**Results for crystals that contain cobalt: elastic constant C12, volume per atom and elastic constant C13**

We calculate the elastic constant C12, volume per atom and elastic constant C13 of 13 crystals that contain cobalt with PET-OMat-S, using UPET 0.3.1, and collect the results in the table below.

\begin{tabular}{lrrrr}
\hline
crystal & structure & C12 (GPa) & volume per atom (Å³) & C13 (GPa) \\
\hline
Be12Co & I4/mmm & 34 & 8.049 & 32 \\
FeCo8Ni & P3m1 & 104 & 10.786 & 50 \\
Mn2CoAuSb2 & R3m & 73 & 19.230 & 70 \\
In3Co2Ni & P-3m1 & 88 & 15.420 & 72 \\
Co2CuAuSn2 & P-3m1 & 117 & 15.442 & 84 \\
LaCoPdSi2 & I-4m2 & 64 & 17.357 & 89 \\
Hf2CoNiSi2 & R3m & 101 & 16.059 & 108 \\
TaNbGaCo3 & P-6m2 & 111 & 13.281 & 136 \\
CoNi2RuSi8 & P4mm & 106 & 13.645 & 137 \\
AlFeCo2 & P4/mmm & 72 & 11.550 & 139 \\
CoCuPt & I4mm & 95 & 12.955 & 148 \\
Al3Co3CuPt & P4mm & 145 & 12.199 & 150 \\
CoNi3 & P4/mmm & 250 & 10.916 & 160 \\
\hline
\end{tabular}

We find no clear connection between the volume per atom and the elastic constant C13 here. The volume per atom barely separates FeCo8Ni (10.786 Å³) from CoNi3 (10.916 Å³), while the elastic constant C13 does: 50 GPa against 160 GPa.